We ran LDA calculations in SIESTA 5.4.2 for 15 crystals of four elements. The table gives the resulting formation energy, density, mean nearest-neighbour distance and density of states near the Fermi level for each of them.

| crystal | formation energy (eV/atom) | density (g/cm³) | mean nearest-neighbour distance (Å) | DOS within 0.2 eV of the Fermi level (states/eV per atom) |
|---|---|---|---|---|
| Ta2VCN2 (Amm2) | -1.277 | 11.7 | 1.99 | 0.2 |
| ZrWTeS3 (P3m1) | -1.091 | 6.9 | 2.53 | 0.6 |
| ZrHfCoP (Pm) | -1.048 | 9.6 | 2.44 | 0.8 |
| TaPtSeS3 (Pm) | -0.789 | 8.1 | 2.41 | 0.6 |
| Zr2TiWSi4 (Pm) | -0.700 | 7.1 | 2.51 | 0.5 |
| Pd2Pt2SiGe3 (Pm) | -0.521 | 11.3 | 2.46 | 0.3 |
| CoRu3Si3Ge (Pm) | -0.478 | 8.3 | 2.37 | 0.6 |
| TiNiSiGe (Pmn2_1) | -0.477 | 6.5 | 2.39 | 0.3 |
| AlNiAgPt (Pmmm) | -0.429 | 12.0 | 2.61 | 0.3 |
| AgWP2Se6 (C2) | -0.013 | 6.0 | 2.32 | 0.5 |
| Nb2Si3GeC4 (R3m) | 0.060 | 5.1 | 1.97 | 0.5 |
| In4BSb3As2 (R3m) | 0.093 | 5.8 | 2.56 | 0.1 |
| InCu3Au3Sn (Pmm2) | 0.178 | 12.6 | 2.56 | 0.3 |
| HfSnPbC (R3m) | 0.270 | 9.7 | 2.33 | 0.3 |
| TaSnPbC (R3m) | 0.535 | 10.5 | 2.29 | 0.6 |

The largest mean nearest-neighbour distance belongs to AlNiAgPt and the smallest mean nearest-neighbour distance to Nb2Si3GeC4, with 2.61 Å and 1.97 Å respectively. Across this set, knowing the mean nearest-neighbour distance of a crystal says little about its density. Take Ta2VCN2 and Nb2Si3GeC4. Their mean nearest-neighbour distance is almost the same, 1.99 Å and 1.97 Å, but the density comes out clearly different, 11.7 g/cm³ and 5.1 g/cm³. Volumes from LDA tend to be a little smaller than measured ones, which makes the densities slightly too high. These results don't show which of the crystals can be made in practice, and a few of them exist only on paper.